## Calculated distance to the site's neighbours and change in volume per atom of point defects in crystals that contain germanium

Using tblite with GFN1-xTB, we obtained the distance to the site's neighbours and change in volume per atom of 11 point defects in crystals that contain germanium, listed below.

\begin{tabular}{lrrrr}
\hline
crystal & crystal structure & defect & mean distance to neighbours (Å) & change in volume (\%) \\
\hline
Ge3Sn & P3m1 & 25\% In & 2.68 & -1.27 \\
Ge7Sn & Cm & Si-doped, cell of 32 atoms & 2.48 & -0.38 \\
Si3Ge5Sn2 & R3m & Sb-doped, cell of 30 atoms & 2.70 & 0.89 \\
SiGe2 & C2/m & Sb-doped, +0.5\% biaxial strain in the (001) plane, cell of 36 atoms & 2.64 & 0.78 \\
Si2GeSn & P-4m2 & 12.5\% Pb, +2.4\% biaxial strain in the (001) plane & 2.67 & 0.89 \\
SiGe & P2\_1/m & As-doped, −1.2\% biaxial strain in the (001) plane, cell of 32 atoms & 2.51 & 0.22 \\
Ge5Sn3 & Pmc2\_1 & 5\% As & 2.60 & 0.23 \\
SiGeSn & P-3m1 & 25\% P & 2.43 & -1.50 \\
Ge11Sn5 & Pmm2 & 4.55\% As & 2.59 & 0.32 \\
Si3Ge2 & R3m & 5.56\% B & 2.14 & -3.22 \\
SiGe2Sn & P3m1 & 5.56\% P & 2.51 & -0.83 \\
\hline
\end{tabular}

- Sb-doped Si3Ge5Sn2 shows the largest distance to the site's neighbours in the table, at 2.70 Å, while Si3Ge2 with 5.56% B shows the smallest, at 2.14 Å.
- Crystals with a larger distance to the site's neighbours tend to have a larger change in volume per atom as well.
- The trend does not hold for Ge3Sn with 25% In and Ge11Sn5 with 4.55% As. Although Ge3Sn with 25% In has the larger distance to the site's neighbours (2.68 Å versus 2.59 Å), its change in volume per atom of -1.27 % is smaller than the 0.32 % of Ge11Sn5 with 4.55% As.
- On average, the distance to the site's neighbours is 2.58 Å for the 8 crystals that contain tin and 2.43 Å for the others.